For 6 crystals of space group C2/m, volume per atom and density were calculated with SevenNet-0, using SevenNet. The table gives the results. The formula alone gives the mean atomic mass. It is not an output of the calculations.

```
crystal      volume per atom (Å³)  density (g/cm³)  mean atomic mass (u)
Cu3Au4PdSn4                19.094            11.30                   130
MoPb2O5                    18.610             6.58                    74
Al5Ga                      16.727             3.39                    34
Y2Ge2O7                    14.558             4.51                    40
V2Zn2O7                    12.654             4.11                    31
VCrB2                       8.745             5.91                    31
```

Crystals with a larger volume per atom mostly have a higher mean atomic mass as well. Al5Ga and Y2Ge2O7 go against this. Al5Ga has the larger volume per atom (16.727 Å³ against 14.558 Å³), yet its mean atomic mass is lower: 34 u against 40 u. Cu3Au4PdSn4 has the largest volume per atom in the table, 19.094 Å³. VCrB2 has the smallest, 8.745 Å³.